### Worked example with films that contain scandium and their electron affinity and mean nearest-neighbour distance

We calculated the electron affinity and mean nearest-neighbour distance for 7 films that contain scandium and collected the results in the table below. The method was PBEsol, and the program was GPAW.

| crystal | crystal structure | film | electron affinity (eV) | mean nearest-neighbour distance (Å) |
|---|---|---|---|---|
| ScAuGe(11-20) | P6_3mc | 8.6 Å | 4.13 | 2.60 |
| ScP(110) | rock salt | 3.7 Å | 4.01 | 2.49 |
| ScInN2(001) | I4_1/amd | 4.5 Å | 3.80 | 2.19 |
| Sc2GeTe4(100) | I-4m2 | 8.7 Å | 4.21 | 2.79 |
| ScAlN2(110) | P4/mmm | 12.9 Å | 2.53 | 2.09 |
| ScAl2P3(11-20) | P-6m2 | 3.6 Å | 4.64 | 2.40 |
| YScInN3(110) | I4mm | 7.0 Å | 2.85 | 2.23 |

The largest mean nearest-neighbour distance in the table belonged to Sc2GeTe4(100), with 2.79 Å, and the smallest to ScAlN2(110), with 2.09 Å. When we sorted the crystals by mean nearest-neighbour distance, the electron affinity mostly rose along with it: where the mean nearest-neighbour distance was larger, the electron affinity was usually larger too. The trend breaks for ScAuGe(11-20) and ScAl2P3(11-20). Although the mean nearest-neighbour distance of ScAuGe(11-20) is larger (2.60 Å, compared with 2.40 Å for ScAl2P3(11-20)), the electron affinity of ScAuGe(11-20) is smaller (4.13 eV, compared with 4.64 eV).